### Calculated minimum direct gaps of crystals of space group I4/mmm

Below are 11 crystals of space group I4/mmm with their minimum direct gaps. The values come from PBE0 calculations run in VASP. The structures come from an earlier relaxation with r2SCAN. The mean atomic mass is not a calculated result. It follows from the chemical formula.

```json
[
  {"crystal": "Pb3Te2S", "minimum direct gap (eV)": 1.36, "mean atomic mass (u)": 151.48},
  {"crystal": "Cu2PbS2", "minimum direct gap (eV)": 1.63, "mean atomic mass (u)": 79.68},
  {"crystal": "BaCu2S2", "minimum direct gap (eV)": 2.14, "mean atomic mass (u)": 65.71},
  {"crystal": "Sc2GaN3", "minimum direct gap (eV)": 2.33, "mean atomic mass (u)": 33.61},
  {"crystal": "SrCu2S2", "minimum direct gap (eV)": 2.87, "mean atomic mass (u)": 55.77},
  {"crystal": "CaCu2S2", "minimum direct gap (eV)": 2.91, "mean atomic mass (u)": 46.26},
  {"crystal": "Ba3In2O6", "minimum direct gap (eV)": 3.48, "mean atomic mass (u)": 67.06},
  {"crystal": "ScAg3Cl4F2", "minimum direct gap (eV)": 5.07, "mean atomic mass (u)": 54.84},
  {"crystal": "K3ScCl4F2", "minimum direct gap (eV)": 6.31, "mean atomic mass (u)": 34.20},
  {"crystal": "Na3ScCl4F2", "minimum direct gap (eV)": 6.54, "mean atomic mass (u)": 29.37},
  {"crystal": "Li3ScCl4F2", "minimum direct gap (eV)": 6.83, "mean atomic mass (u)": 24.56}
]
```

There is a broad trend in the table. A higher mean atomic mass tends to go with a smaller minimum direct gap, though not in every case. Ba3In2O6 and Sc2GaN3 go against this. Although Ba3In2O6 has the higher mean atomic mass of the two (67.06 u and 33.61 u), its minimum direct gap of 3.48 eV is larger than the 2.33 eV of Sc2GaN3.